Table of change in volume per atom, distance to the site's neighbours and gap between filled and empty levels for point defects in crystals that contain chlorine

For 6 point defects in crystals that contain chlorine, we calculated the change in volume per atom, distance to the site's neighbours and gap between filled and empty levels with PBE in GPAW, and the results are gathered in the table below.

| crystal | crystal structure | defect | change in volume (%) | mean distance to neighbours (Å) | gap between filled and empty levels (eV) |
|---|---|---|---|---|---|
| Na4BrCl3 | Immm | 8.33% Se, −0.75% biaxial strain in the (100) plane | 0.868 | 2.948 | 0.000 |
| NaAgCl2 | P2/m | Se-doped, cell of 24 atoms | 1.158 | 2.763 | 0.000 |
| CsRbCl2O6 | R3m | Se-doped, cell of 30 atoms | 1.409 | 1.685 | 0.753 |
| BaClF | P4/nmm | 12.5% O | 0.671 | 2.694 | 0.563 |
| Cs2TeCl6 | Fm-3m | Tl-doped, cell of 36 atoms | −1.650 | 3.732 | 2.718 |
| NaScCl4 | Pbcn | Se-doped, cell of 24 atoms | 1.039 | 2.612 | 0.569 |

The mean gap between filled and empty levels is 0.190 eV among the 3 crystals that contain sodium and 1.345 eV among the rest. The gap between filled and empty levels does not follow the change in volume per atom in any clear way across this table.